Point defects in crystals that contain silicon and their maximum atomic spin moment and gap between filled and empty levels

The maximum atomic spin moment and gap between filled and empty levels in this table came from PBE calculations run in the unnamed plane-wave code, one for each of the 20 point defects in crystals that contain silicon.

\begin{tabular}{lrrrr}
\hline
crystal & crystal structure & defect & max. spin moment of an atom (μB) & gap between filled and empty levels (eV) \\
\hline
Si3N4 & P6\_3/m & C-doped, cell of 42 atoms & 0.373 & 0.88 \\
ScInSiGeO7 & P1 & P-doped, cell of 33 atoms & 0.329 & 0.87 \\
Si5GeN8 & Pm & C-doped, cell of 42 atoms & 0.377 & 0.63 \\
HfSiO4 & I4\_1/amd & As-doped, cell of 36 atoms & 0.233 & 0.52 \\
SiO2 & I-42d & close pair of N dopants, cell of 24 atoms & 0.573 & 0.40 \\
ZnAl6SiN8 & Pm & Zn-on-N antisite (site 5 of 6), cell of 32 atoms & 0.068 & 0.26 \\
Mg2HfSiO6 & R3 & Sb-doped, cell of 40 atoms & 0.144 & 0.20 \\
SnSiO4 & Cmmm & Cr-doped, cell of 24 atoms & 1.676 & 0.18 \\
In2SiGeO7 & Cm & Hg-doped, cell of 44 atoms & 0.152 & 0.13 \\
TiSiC2 & Cm & P-doped, cell of 40 atoms & 0.101 & 0.04 \\
Cs3La3Si2I4 & Cc & Ba-doped, cell of 24 atoms & 0.147 & 0.04 \\
ZrHfSi2O8 & I-4m2 & Si vacancy (site 2 of 2), cell of 35 atoms & 0.760 & 0.00 \\
Ru2SiGe & P2\_1 & Co-doped, cell of 32 atoms & 0.810 & 0.00 \\
Mg2SiSnN4 & I-4 & Mg vacancy (site 2 of 2), cell of 39 atoms & 0.233 & 0.00 \\
Mg2SiSnO6 & R3 & Al-doped, cell of 40 atoms & 0.052 & 0.00 \\
ZnSiO3 & C2/m & Si vacancy, cell of 29 atoms & 0.496 & 0.00 \\
LuScSi2O7 & C2 & Ca-doped, cell of 44 atoms & 0.107 & 0.00 \\
SiC & P6\_3mc & C vacancy (site 1 of 2), cell of 71 atoms & 0.098 & 0.00 \\
Mg2SiO4 & spinel & Al-doped, cell of 56 atoms & 0.076 & 0.00 \\
Si3GeSn4O16 & Imm2 & Sn vacancy (site 3 of 4), cell of 23 atoms & 0.475 & 0.00 \\
\hline
\end{tabular}

Knowing the maximum atomic spin moment of a crystal in this set told us little about its gap between filled and empty levels. Looking down the maximum atomic spin moment column, Cr-doped SnSiO4 came out on top with 1.676 μB, while Al-doped Mg2SiSnO6 was at the other end with 0.052 μB.